For 18 crystals that contain antimony, the effective electron mass, effective hole mass and density were calculated with r2SCAN. The calculations were done in the unnamed plane-wave code. The table shows the results.

| crystal | electron mass (mₑ) | hole mass (mₑ) | density (g/cm³) |
|---|---|---|---|
| CsSb4F13 (I-4) | 1.892 | 6.71 | 4.59 |
| BaNbSbO6 (P312) | 0.723 | 2.02 | 5.23 |
| Rb2LiSbI6 (Fm-3m) | 0.363 | 0.89 | 4.15 |
| Ag3SbS3 (R3c) | 0.420 | 0.50 | 5.64 |
| K2AgSbCl6 (Fm-3m) | 0.365 | 0.39 | 2.91 |
| Na4Mg4Sb3P (Cm) | 0.158 | 0.33 | 2.67 |
| AlSbO3 (cubic perovskite) | 0.175 | 0.31 | 6.32 |
| ScPdSb (half-Heusler) | 0.813 | 0.27 | 7.11 |
| Al4SbAs3 (P-43m) | 0.200 | 0.24 | 3.86 |
| LuY3Ni4Sb4 (P-43m) | 0.738 | 0.22 | 7.71 |
| BSb (zinc blende) | 0.325 | 0.19 | 6.09 |
| Al3InSb3As (R3m) | 0.158 | 0.19 | 4.55 |
| Al3Ga3Sb2As4 (Cm) | 0.098 | 0.17 | 4.65 |
| Al2GaCd3Sb3Te3 (Cm) | 0.079 | 0.16 | 5.24 |
| AlGa2InSbAs3 (Pm) | 0.060 | 0.13 | 5.09 |
| GaIn3SbP3 (R3m) | 0.054 | 0.12 | 4.94 |
| AlGa3Sb3P (Pmm2) | 0.149 | 0.12 | 4.94 |
| AlGa4Sb5 (R3m) | 0.035 | 0.08 | 5.24 |

The table spans values of the effective electron mass from 0.035 mₑ to 1.892 mₑ. The top value is found for CsSb4F13. The bottom value is found for AlGa4Sb5. Crystals with a larger effective electron mass tend to have a larger effective hole mass as well. This is a general trend and not a strict rule.

The trend does not hold for ScPdSb and Rb2LiSbI6. ScPdSb has an effective electron mass of 0.813 mₑ, while Rb2LiSbI6 has 0.363 mₑ. However, ScPdSb has an effective hole mass of 0.27 mₑ, which is smaller than the 0.89 mₑ of Rb2LiSbI6. Another case is LuY3Ni4Sb4 compared with Na4Mg4Sb3P. Here LuY3Ni4Sb4 has 0.738 mₑ for the effective electron mass and Na4Mg4Sb3P has 0.158 mₑ. For the effective hole mass, the value of LuY3Ni4Sb4 is 0.22 mₑ and that of Na4Mg4Sb3P is 0.33 mₑ. This means that LuY3Ni4Sb4 has the larger effective electron mass but a smaller effective hole mass. I split the table into two groups. The 8 crystals that contain aluminium have a mean effective electron mass of 0.119 mₑ. For the rest, the mean is 0.585 mₑ.